# Formation energy and minimum direct gap for a set of crystals of space group Pmm2

The following table gives calculated values for 8 crystals of space group Pmm2: the formation energy and minimum direct gap, obtained with PBEsol in Quantum ESPRESSO.

```
crystal	formation energy (eV/atom)	minimum direct gap (eV)
NaLiTa2O6	-2.7008	2.3
Ba2NbBiO6	-2.4240	2.2
K2MgTiO4	-2.2643	0.6
KScTi2O6	-3.0546	3.2
Ba2ZrTiO6	-3.2990	2.7
ScNbPb2O6	-2.3670	2.3
Ba3Ti2SnO9	-2.9145	2.7
Al2In2AsP3	-0.3617	1.3
```

There is a general trend in the table. When the formation energy is higher, the minimum direct gap is in most cases smaller. Compare KScTi2O6 with Ba2ZrTiO6: the formation energy is higher for KScTi2O6 (−3.0546 eV/atom) than for Ba2ZrTiO6 (−3.2990 eV/atom), while the minimum direct gap of KScTi2O6 (3.2 eV) is larger than that of Ba2ZrTiO6 (2.7 eV). This is an exception to the tendency. Of the crystals in the table, KScTi2O6 has the largest minimum direct gap (3.2 eV) and K2MgTiO4 has the smallest minimum direct gap (0.6 eV).